Below you will find 12 crystals that contain magnesium. Their Fermi velocity and mean nearest-neighbour distance were computed with rSCAN in GPAW.

| crystal | mean Fermi velocity (×10⁵ m/s) | mean nearest-neighbour distance (Å) |
|---|---|---|
| YMg (CsCl type) | 3.4 | 3.30 |
| LaMg (CsCl type) | 3.5 | 3.45 |
| SrMg3 (Fm-3m) | 5.8 | 3.33 |
| LaMg3 (Fm-3m) | 6.1 | 3.25 |
| CaMg3 (Fm-3m) | 6.8 | 3.24 |
| YMg3 (Fm-3m) | 6.8 | 3.17 |
| Mg2AuGe (F-43m) | 8.4 | 2.89 |
| Mg2AgGe (F-43m) | 8.7 | 2.92 |
| Mg2CuGe (F-43m) | 9.4 | 2.81 |
| Mg2Pt (antifluorite) | 10.2 | 2.70 |
| MgAl (Fd-3m) | 10.3 | 2.91 |
| MgAg (CsCl type) | 13.3 | 2.86 |

MgAg comes out on top in Fermi velocity, at 13.3 ×10⁵ m/s, while YMg sits at the bottom with 3.4 ×10⁵ m/s. On the whole, a higher Fermi velocity goes with a smaller mean nearest-neighbour distance in this table. Expect some exceptions. An example that breaks the pattern: MgAl (Fermi velocity 10.3 ×10⁵ m/s, mean nearest-neighbour distance 2.91 Å) and Mg2CuGe (Fermi velocity 9.4 ×10⁵ m/s, mean nearest-neighbour distance 2.81 Å). Although the Fermi velocity of MgAl is higher, its mean nearest-neighbour distance is larger.